# Worked example: work function, density of states near the Fermi level and surface energy of films with (0001) faces

The table below lists the work function, density of states near the Fermi level and surface energy of 12 films with (0001) faces, all calculated with PBE in VASP 6.6.1.

| crystal | crystal structure | film | work function (eV) | DOS within 0.2 eV of the Fermi level (states/eV per atom) | surface energy (J/m²) |
|---|---|---|---|---|---|
| Ag(0001) | P6_3/mmc | 7.2 Å | 4.4 | 0.3 | 0.708 |
| Mg3Au(0001) | P6_3/mmc | 4.3 Å | 3.0 | 0.4 | 0.817 |
| TaGe2(0001) | P6_222 | 13.6 Å | 4.4 | 0.6 | 1.676 |
| NbSi2(0001) | P6_422 | 13.2 Å | 4.0 | 0.7 | 2.273 |
| K(0001) | hcp | 7.8 Å | 2.5 | 0.8 | 0.104 |
| Cs(0001) | hcp | 4.4 Å | 2.2 | 1.1 | 0.058 |
| Ni3S2(0001) | R32 | 7.1 Å | 5.3 | 1.1 | 1.220 |
| Ir(0001) | hcp | 11.1 Å | 5.6 | 1.1 | 2.086 |
| Rh3W(0001) | P6_3/mmc | 8.8 Å | 5.2 | 1.2 | 2.410 |
| Ti(0001) | hcp | 4.6 Å | 4.2 | 2.1 | 1.851 |
| La(0001) | hcp | 18.2 Å | 3.2 | 2.1 | 0.708 |
| Lu(0001) | hcp | 10.9 Å | 3.4 | 2.3 | 1.152 |

No crystal in the table exceeds the density of states near the Fermi level of Lu(0001), which is 2.3 states/eV per atom, and none falls below that of Ag(0001), which is 0.3 states/eV per atom. In this table there is no clear relation between the density of states near the Fermi level and the surface energy.